Formation energy, lattice parameter c and mean nearest-neighbour distance for crystals of space group I-4m2

The table below lists the formation energy, lattice parameter c and mean nearest-neighbour distance of 6 crystals of space group I-4m2, calculated with PBEsol+D3(BJ) in GPAW 26.7.0.

| crystal | formation energy (eV/atom) | c (Å) | mean nearest-neighbour distance (Å) |
|---|---|---|---|
| AlGa2As2N | -0.1691 | 15.6737 | 2.24 |
| Al2BAsP2 | -0.1788 | 16.1714 | 2.21 |
| Al2InAs2P | -0.3114 | 17.0241 | 2.44 |
| AlGa2As2P | -0.3150 | 16.7056 | 2.40 |
| Al2InAsP2 | -0.3383 | 16.8596 | 2.40 |
| Al2GaAsP2 | -0.3976 | 16.4885 | 2.37 |

Crystals with a larger mean nearest-neighbour distance mostly have a larger lattice parameter c as well. This does not hold for AlGa2As2N and Al2BAsP2. The mean nearest-neighbour distance of AlGa2As2N is larger (2.24 Å against 2.21 Å), while its lattice parameter c is smaller (15.6737 Å against 16.1714 Å). Among these crystals, the largest mean nearest-neighbour distance belongs to Al2InAs2P, at 2.44 Å, and the smallest to Al2BAsP2, at 2.21 Å.